C-axis Drude plasma energy, basal-plane product of resistivity and mean free path and longitudinal speed of sound of crystals of three elements from calculation

Calculations with PBE in VASP supply the c-axis Drude plasma energy, basal-plane product of resistivity and mean free path and longitudinal speed of sound of the 9 crystals of three elements gathered in the following table.

| crystal | c-axis Drude plasma energy (eV) | basal-plane product of resistivity and mean free path (×10⁻¹⁶ Ω m²) | longitudinal speed of sound (km/s) |
|---|---|---|---|
| CoNiPd (P3m1) | 5.40 | 5.2 | 5.448 |
| BeAl2Ni3 (P-3m1) | 7.11 | 6.8 | 6.376 |
| AlNiCu (P3m1) | 6.70 | 9.3 | 5.545 |
| TiNbB2 (P4/mmm) | 6.13 | 9.3 | 8.098 |
| BaZn2B2 (I4/mmm) | 3.19 | 10.9 | 4.355 |
| ZrMoSi2 (R-3m) | 2.43 | 12.0 | 5.854 |
| Al3NiCu (P3m1) | 4.95 | 13.2 | 6.951 |
| LaAl3Ni (I4mm) | 4.08 | 13.3 | 5.575 |
| Mn2NiPt (I4/mmm) | 6.49 | 15.0 | 4.533 |

No clear connection between the longitudinal speed of sound and the c-axis Drude plasma energy appears in these data. Similar in longitudinal speed of sound (5.545 km/s and 5.575 km/s), the crystals AlNiCu and LaAl3Ni nonetheless differ markedly in c-axis Drude plasma energy, at 6.70 eV and 4.08 eV. With 8.098 km/s, TiNbB2 has the highest longitudinal speed of sound in the table, and BaZn2B2 has the lowest, at 4.355 km/s.